Band gap and ionisation energy of films that contain magnesium

We calculated the band gap and ionisation energy of 9 films that contain magnesium with LDA in VASP. The table gives the values. Before these calculations, the structures were relaxed with HSE06.

| crystal | crystal structure | film | band gap (eV) | ionisation energy (eV) |
|---|---|---|---|---|
| MgF2(101) | rutile | 12.8 Å | 5.9 | 8.672 |
| Mg2AlAgS4(100) | I-42m | 14.2 Å | 1.3 | 6.418 |
| Mg2CdSeS2(010) | Cmc2_1 | 3.6 Å | 2.8 | 6.381 |
| MgZnSe2(110) | I-42d | 8.2 Å | 2.2 | 6.190 |
| Mg2ZnSe2S(100) | Cmc2_1 | 18.5 Å | 2.3 | 6.176 |
| MgTe(11-20) | NiAs type | 6.3 Å | 0.9 | 5.607 |
| SrMg2As2(11-20) | P-3m1 | 4.4 Å | 1.3 | 4.543 |
| Mg3BN3(110) | P4/mmm | 10.9 Å | 0.5 | 4.023 |
| Sr2MgSb2(110) | Cmc2_1 | 9.2 Å | 0.7 | 3.348 |

- In this set, the ionisation energy was highest for MgF2(101), with 8.672 eV, and lowest for Sr2MgSb2(110), with 3.348 eV.
- On the whole, the ionisation energy was higher where the band gap was larger, although the tendency was not strict.
- The tendency did not hold for Mg2ZnSe2S(100) and Mg2AlAgS4(100). Although the band gap of Mg2ZnSe2S(100) was larger (2.3 eV, compared with 1.3 eV), its ionisation energy came out lower (6.176 eV, compared with 6.418 eV).